The table below lists the net spin moment per atom and density of states near the Fermi level of 9 films with (110) faces, calculated with PBEsol in SIESTA 5.4.2. These calculations were performed on structures relaxed earlier with PBE.

| crystal | crystal structure | film | net moment per atom (μB) | DOS within 0.2 eV of the Fermi level (states/eV per atom) |
|---|---|---|---|---|
| MnPtSb(110) | half-Heusler | 11.0 Å | 1.4 | 0.42 |
| Mn4Al6Co5Ni5(110) | – | 10 Å, Mn at the surface | 0.9 | 0.67 |
| MnInNi2(110) | Heusler | 4.3 Å | 1.2 | 0.67 |
| MnNiSb(110) | half-Heusler | 4.2 Å | 1.3 | 0.68 |
| Fe2Co2NiPt(110) | P4/mmm | 4.1 Å | 1.8 | 0.78 |
| ZrTiCu2(110) | P4/mmm | 8.9 Å | 0.0 | 1.20 |
| CoNiCu(110) | I4mm | 5.3 Å | 0.8 | 1.29 |
| Fe2NiRu(110) | P4/mmm | 6.3 Å | 1.9 | 1.55 |
| Ni(110) | fcc | 11.2 Å | 0.7 | 1.91 |

The density of states near the Fermi level and the net spin moment per atom appear to be unrelated in this table. Among the crystals considered, Fe2NiRu(110) has the largest net spin moment per atom (1.9 μB) and ZrTiCu2(110) the smallest (0.0 μB).